## The density and volume per atom of crystals of four elements, as calculated

The following table holds calculated values of the density and volume per atom for 12 crystals of four elements. The calculations were done with MACE-MPA-0+D3(BJ) in MACE. Unlike the other columns, the mean atomic mass follows from the formula and not from the calculations.

```json
[
  {"crystal": "InB3AsN3 (Pmm2)", "mean atomic mass (u)": 33.0, "density (g/cm³)": 2.8, "volume per atom (Å³)": 19.40},
  {"crystal": "Al2InBN4 (Amm2)", "mean atomic mass (u)": 29.5, "density (g/cm³)": 3.5, "volume per atom (Å³)": 13.95},
  {"crystal": "Al2InAsP2 (Imm2)", "mean atomic mass (u)": 50.9, "density (g/cm³)": 3.7, "volume per atom (Å³)": 22.66},
  {"crystal": "MgAg2GeS4 (I-42m)", "mean atomic mass (u)": 55.1, "density (g/cm³)": 4.1, "volume per atom (Å³)": 22.14},
  {"crystal": "Al2Ga2SiO8 (Cm)", "mean atomic mass (u)": 26.9, "density (g/cm³)": 4.4, "volume per atom (Å³)": 10.14},
  {"crystal": "Zn4Si3GeN8 (P-4)", "mean atomic mass (u)": 33.2, "density (g/cm³)": 5.2, "volume per atom (Å³)": 10.61},
  {"crystal": "Li2TaNbO6 (C2)", "mean atomic mass (u)": 38.4, "density (g/cm³)": 5.3, "volume per atom (Å³)": 11.96},
  {"crystal": "ZnInAsTe (R3m)", "mean atomic mass (u)": 95.7, "density (g/cm³)": 5.6, "volume per atom (Å³)": 28.55},
  {"crystal": "ZrTi3Ni4Ge4 (P-43m)", "mean atomic mass (u)": 63.3, "density (g/cm³)": 7.0, "volume per atom (Å³)": 15.08},
  {"crystal": "Bi2IClO2 (Pmn2_1)", "mean atomic mass (u)": 102.1, "density (g/cm³)": 7.6, "volume per atom (Å³)": 22.40},
  {"crystal": "ZrHf2SiO8 (I-4)", "mean atomic mass (u)": 50.4, "density (g/cm³)": 7.8, "volume per atom (Å³)": 10.69},
  {"crystal": "ZrSnPb2O6 (P4mm)", "mean atomic mass (u)": 72.0, "density (g/cm³)": 8.3, "volume per atom (Å³)": 14.42}
]
```

The volume per atom is largest for ZnInAsTe (28.55 Å³) and smallest for Al2Ga2SiO8 (10.14 Å³). A tendency can be seen for the mean atomic mass to be higher where the volume per atom is larger. Against this tendency, InB3AsN3 has a larger volume per atom than ZrHf2SiO8 (19.40 Å³ against 10.69 Å³) and still a lower mean atomic mass (33.0 u against 50.4 u). The 3 crystals that contain arsenic have a mean volume per atom of 23.54 Å³, and the others one of 14.60 Å³. It cannot be concluded from these calculations that all of the crystals can be made. Some of them have so far existed only on paper.